Maximum shift of a host atom and outward shift of the neighbours of point defects in crystals that contain germanium

Listed here are 16 point defects in crystals that contain germanium together with their maximum shift of a host atom and outward shift of the neighbours, each obtained from a PBEsol calculation in GPAW.

| crystal | crystal structure | defect | max. shift of a host atom (Å) | mean outward shift of neighbours (Å) |
|---|---|---|---|---|
| Si3Ge4Sn | Pmm2 | Ge vacancy (next to 4 Si), cell of 31 atoms | 0.495 | -0.461 |
| Si2Ge2SnC | P3m1 | Si vacancy (next to 4 Ge), cell of 23 atoms | 0.427 | -0.405 |
| Si4Ge | R3m | Si vacancy (site 4 of 8), cell of 39 atoms | 0.780 | -0.358 |
| SiGe | R3m | Si vacancy (site 5 of 5), cell of 29 atoms | 0.362 | -0.341 |
| Na6GeSe | P-6m2 | Na vacancy (11-fold site), cell of 23 atoms | 0.942 | -0.281 |
| SiGe2C | P3m1 | C vacancy, cell of 35 atoms | 1.491 | -0.241 |
| Ge2SiN4 | P2_1/m | N vacancy (site 4 of 4), cell of 27 atoms | 0.113 | -0.099 |
| Si3GeO8 | Cmmm | O vacancy (site 1 of 3), cell of 23 atoms | 0.403 | -0.064 |
| Ge3SnO8 | P2 | O vacancy (site 3 of 4), cell of 23 atoms | 0.255 | -0.063 |
| Mg2Ge | antifluorite | Ge vacancy, cell of 23 atoms | 0.050 | -0.050 |
| In2GeTe4 | – | Ge-on-In antisite, sheet, cell of 28 atoms | 0.147 | -0.045 |
| Si9Ge | I-4 | Si-on-Ge antisite, cell of 40 atoms | 0.040 | -0.040 |
| SiGe3C4 | Cm | C vacancy (site 4 of 4), cell of 31 atoms | 0.161 | -0.004 |
| W2Si3Ge | Amm2 | Si-on-W antisite (next to 2 Ge and 8 Si), cell of 36 atoms | 0.056 | 0.031 |
| Ge3Sn3N8 | R-3m | Ge vacancy (6-fold site), cell of 27 atoms | 0.119 | 0.117 |
| ScGeBiTe4 | – | Bi-on-Sc antisite, sheet, cell of 28 atoms | 0.275 | 0.156 |

Crystals with a larger maximum shift of a host atom mostly have a smaller outward shift of the neighbours. The Bi-on-Sc antisite in ScGeBiTe4 goes against this trend. Its maximum shift of a host atom is larger than that of the Ge vacancy in Mg2Ge, 0.275 Å against 0.050 Å. Yet its outward shift of the neighbours is larger, 0.156 Å against -0.050 Å. Averaged over the 10 crystals that contain silicon, the outward shift of the neighbours is -0.198 Å, compared with -0.028 Å for the rest.